## Computed band gap, surface energy and electron affinity for a set of films that contain oxygen

Here we look at 21 films that contain oxygen. For each of them the table gives the band gap, surface energy and electron affinity, calculated with PBE in CP2K.

\begin{tabular}{lrrrrr}
\hline
crystal & crystal structure & film & band gap (eV) & surface energy (J/m²) & electron affinity (eV) \\
\hline
CuScO2(11-20) & P6\_3/mmc & 4.9 Å & 1.960 & 1.083 & 2.24 \\
In2O3(10-11) & R-3c & 6.9 Å & 1.603 & 0.826 & 6.20 \\
VInO4(010) & P2/c & 17.2 Å & 1.608 & 0.463 & 5.26 \\
NbAlO4(001) & C2/m & 18.7 Å & 3.192 & 0.695 & 3.73 \\
ZrHfO4(100) & Cmmm & 10.2 Å & 2.509 & 1.137 & 4.55 \\
NbCrO4(110) & I4\_1md & 9.4 Å & 0.926 & 0.919 & 5.29 \\
YAlO3(11-20) & R-3c & 8.0 Å & 3.892 & 1.279 & 2.63 \\
SnSiO4(010) & Cmmm & 6.4 Å & 1.351 & 0.906 & 6.42 \\
Al2O3(0001) & R-3c & 10.8 Å & 4.952 & 1.587 & 1.60 \\
Mg2Zn3O5(100) & C2/m & 6.8 Å & 1.329 & 0.826 & 3.91 \\
CaO(110) & rock salt & 13.7 Å & 2.341 & 1.530 & 1.29 \\
TiO2(101) & rutile & 7.5 Å & 1.846 & 1.077 & 4.67 \\
AlInO3(11-20) & R3m & 11.5 Å & 1.466 & 1.149 & 4.93 \\
Ti2N2O(010) & Cmc2\_1 & 6.1 Å & 2.075 & 1.303 & 2.71 \\
ZrTiO4(100) & C2/m & 5.1 Å & 2.292 & 1.047 & 3.61 \\
SrMoGeO6(11-20) & P312 & 7.7 Å & 1.343 & 0.725 & 5.94 \\
ZrO2(100) & P4\_2/mnm & 7.4 Å & 3.498 & 1.094 & 4.11 \\
HfSiO4(10-10) & P6\_3mc & 5.1 Å & 4.671 & 0.428 & 3.09 \\
HfWO4(100) & P2\_1 & 9.9 Å & 0.299 & 1.048 & 4.28 \\
SiO2(100) & P4\_12\_12 & 5.1 Å & 5.556 & 0.670 & 2.98 \\
ZnSnO3(001) & C2/m & 12.0 Å & 1.431 & 0.573 & 6.18 \\
\hline
\end{tabular}

If we compare the electron affinity with the band gap, we see a general tendency for a larger electron affinity to come with a smaller band gap. An exception is In2O3(10-11). Its electron affinity (6.20 eV) is larger than that of HfWO4(100) (4.28 eV), while its band gap (1.603 eV) is larger than that of HfWO4(100) (0.299 eV).